Calculations with r2SCAN (shifted to the evGW0@PBEsol gap) in VASP supplied the refractive index at 589 nm and onset of strong absorption shown here for 8 crystals that contain oxygen. The mean atomic mass needs no calculation beyond the formula itself.

| crystal | structure | refractive index at 589 nm | mean atomic mass (u) | onset of absorption above 10 per μm (eV) |
|---|---|---|---|---|
| ZrTiPb2O6 | P4/mmm | 2.6 | 64.9 | 4.1 |
| SrBi2O6 | P-31m | 2.1 | 66.8 | 3.7 |
| Sr2ZrTiO6 | P4/mmm | 2.0 | 41.0 | 5.3 |
| LaSeO | Cmce | 2.4 | 78.0 | 4.1 |
| Ca2ZrTiO6 | P4/mmm | 2.0 | 31.5 | 5.5 |
| LaSO | Cmce | 2.2 | 62.3 | 5.7 |
| Ba2TaBiO6 | C2/m | 2.2 | 76.1 | 4.3 |
| Ba2ZrTiO6 | P4/mmm | 2.1 | 51.0 | 5.0 |

Values of onset of strong absorption range from 3.7 eV for SrBi2O6 up to 5.7 eV for LaSO. Mean atomic mass and onset of strong absorption tend to move in opposite directions here: where the mean atomic mass is higher, the onset of strong absorption is usually lower. Consider LaSO and Sr2ZrTiO6. Although the mean atomic mass of LaSO is higher (62.3 u against 41.0 u), its onset of strong absorption is higher: 5.7 eV against 5.3 eV.

Calculations like these say nothing about whether all the crystals can be made. Some of them exist only on paper.